For 8 cadmium-doped crystals that contain oxygen the table gives maximum gap near the Fermi level and maximum atomic spin moment, each value calculated at the PBEsol level with GPAW.

| crystal | crystal structure | defect | max. gap near the Fermi level (eV) | max. spin moment of an atom (μB) |
|---|---|---|---|---|
| Al2SiO5 | Pnma | Cd-doped, cell of 32 atoms | 4.2 | 0.124 |
| ScFeBi2O6 | R3 | Cd-doped, cell of 30 atoms | 0.3 | 3.885 |
| MnNiO3 | R-3 | Cd-doped, cell of 40 atoms | 0.7 | 2.514 |
| AlCuO2 | R-3m | Cd-doped, cell of 28 atoms | 1.9 | 0.119 |
| Ba2CuClO2 | R-3m | Cd-doped, cell of 24 atoms | 1.3 | 0.116 |
| YAl3O6 | R3 | Cd-doped, cell of 40 atoms | 4.6 | 0.076 |
| CaCr2O4 | spinel | Cd-doped, cell of 28 atoms | 0.9 | 2.687 |
| LaFeBi2O6 | R3 | Cd-doped, cell of 30 atoms | 0.5 | 3.890 |

On the whole, the larger the maximum atomic spin moment, the smaller the maximum gap near the Fermi level, as a rule rather than without fail. The tendency does not hold for every pair. Cd-doped Al2SiO5 has the larger maximum atomic spin moment (0.124 μB against 0.116 μB for Cd-doped Ba2CuClO2), yet its maximum gap near the Fermi level of 4.2 eV is larger than that of Cd-doped Ba2CuClO2, at 1.3 eV. Of the crystals here, 3 contain aluminium. Their mean maximum atomic spin moment is 0.106 μB, against 2.618 μB for the others.